We calculated the formation energy, density and mean nearest-neighbour distance of 11 crystals of space group Pm. The method was SevenNet-0+D3(BJ), and the runs were done in SevenNet. The mean atomic mass needs no calculation of this kind. You can read it off the formula.

<table>
<tr><th>crystal</th><th>formation energy (eV/atom)</th><th>density (g/cm³)</th><th>mean atomic mass (u)</th><th>mean nearest-neighbour distance (Å)</th></tr>
<tr><td>MgHg3Se4</td><td>-0.422</td><td>6.816</td><td>118</td><td>2.62</td></tr>
<tr><td>HfSnSe2S2</td><td>-1.003</td><td>6.238</td><td>87</td><td>2.59</td></tr>
<tr><td>MgHg3O4</td><td>-0.857</td><td>8.792</td><td>86</td><td>2.12</td></tr>
<tr><td>Al5Ga3N8</td><td>-1.202</td><td>4.384</td><td>29</td><td>1.90</td></tr>
<tr><td>KLaHfTiO6</td><td>-3.290</td><td>6.394</td><td>50</td><td>2.10</td></tr>
<tr><td>K8Si3SnO12</td><td>-2.195</td><td>3.278</td><td>29</td><td>2.07</td></tr>
<tr><td>Sb2AsPO8</td><td>-1.642</td><td>4.644</td><td>40</td><td>1.70</td></tr>
<tr><td>MgZnSn2O6</td><td>-1.784</td><td>5.870</td><td>42</td><td>2.04</td></tr>
<tr><td>Ta3NbAs4O20</td><td>-2.007</td><td>4.616</td><td>45</td><td>1.76</td></tr>
<tr><td>MgHg3Te4</td><td>-0.268</td><td>6.800</td><td>142</td><td>2.81</td></tr>
<tr><td>MgHg3S4</td><td>-0.510</td><td>6.244</td><td>94</td><td>2.50</td></tr>
</table>

MgHg3O4 has the highest density here, 8.792 g/cm³. K8Si3SnO12 has the lowest, 3.278 g/cm³. Now compare the mean atomic mass with the density. Crystals whose mean atomic mass is higher mostly have a higher density too. This is a tendency, not a strict rule.

HfSnSe2S2 and KLaHfTiO6 break the pattern. The mean atomic mass of HfSnSe2S2 is higher: 87 u against 50 u. But its density is lower: 6.238 g/cm³ against 6.394 g/cm³. One more exception involves MgHg3Te4 and MgHg3O4. On mean atomic mass, MgHg3Te4 is ahead with the higher value: 142 u against 86 u. On density, though, MgHg3Te4 comes out lower: 6.800 g/cm³ against 8.792 g/cm³. MgHg3Te4 has the heavier atoms, yet it is less dense than MgHg3O4. The reason is that its atoms take up more room. Its volume per atom is 34.7 Å³, against 16.3 Å³ for MgHg3O4. Density is mean atomic mass over volume per atom. So the extra volume outweighs the extra mass. Take the 4 crystals that contain mercury as one group. Their density averages 7.163 g/cm³. Everything else averages 5.061 g/cm³.